We ran r2SCAN calculations in GPAW for 9 crystals of space group P-6m2 that contain niobium, and the table gives their mean nearest-neighbour distance, formation energy and density. Unlike the other columns, the mean atomic mass comes from the formula and was not calculated.

| crystal | mean nearest-neighbour distance (Å) | formation energy (eV/atom) | mean atomic mass (u) | density (g/cm³) |
|---|---|---|---|---|
| Zr2TiNb3 | 2.7909 | 0.197 | 84.8 | 7.3 |
| Zr2Ti3Nb | 2.8046 | 0.114 | 69.8 | 6.1 |
| TaNbCo6 | 2.4626 | -0.041 | 78.4 | 11.1 |
| NbW2C3 | 2.0935 | -0.158 | 82.8 | 11.2 |
| NbCo6Si2Ge4 | 2.3915 | -0.223 | 61.0 | 8.2 |
| NbMo2N3 | 2.1871 | -0.696 | 54.5 | 8.8 |
| TaNbP2 | 2.5389 | -1.066 | 84.0 | 8.8 |
| Ta4NbN5 | 2.2245 | -1.328 | 88.7 | 13.6 |
| TaNb4N5 | 2.2253 | -1.343 | 62.3 | 9.6 |

The mean nearest-neighbour distance ranges from 2.0935 Å for NbW2C3 up to 2.8046 Å for Zr2Ti3Nb. The density and the mean nearest-neighbour distance tend to move in opposite directions: a higher density usually comes with a smaller mean nearest-neighbour distance. TaNbCo6 and NbMo2N3 go against this. The density is 11.1 g/cm³ for TaNbCo6 and 8.8 g/cm³ for NbMo2N3, while the mean nearest-neighbour distance is 2.4626 Å for TaNbCo6 and 2.1871 Å for NbMo2N3, so TaNbCo6 has the larger mean nearest-neighbour distance despite its higher density.